Films that contain aluminium: mean nearest-neighbour distance and surface energy

I calculated the mean nearest-neighbour distance and surface energy for 6 films that contain aluminium with PET-OMat-S, using UPET, and put the results in the table below.

```
crystal,crystal structure,film,mean nearest-neighbour distance (Å),surface energy (J/m²)
AlGaInP3(010),Imm2,5.9 Å,2.409,0.8
Al4CuRu(100),P4/nmm,4.1 Å,2.451,1.3
Al2Ni3Sb2(010),Cm,5.9 Å,2.462,1.1
AlBPN(11-20),P3m1,6.3 Å,1.702,1.2
AlGa2P2N(100),Imm2,3.6 Å,2.088,0.6
Sc2AlN3(100),Cmc2_1,10.6 Å,1.972,1.4
```

Sc2AlN3(100) has the highest surface energy in the table (1.4 J/m²), and AlGa2P2N(100) has the lowest surface energy (0.6 J/m²). In this set, knowing the surface energy doesn't tell you much about the mean nearest-neighbour distance. Split the table by whether the crystals contain phosphorus: the 3 that do average 0.9 J/m² in surface energy, the others 1.3 J/m².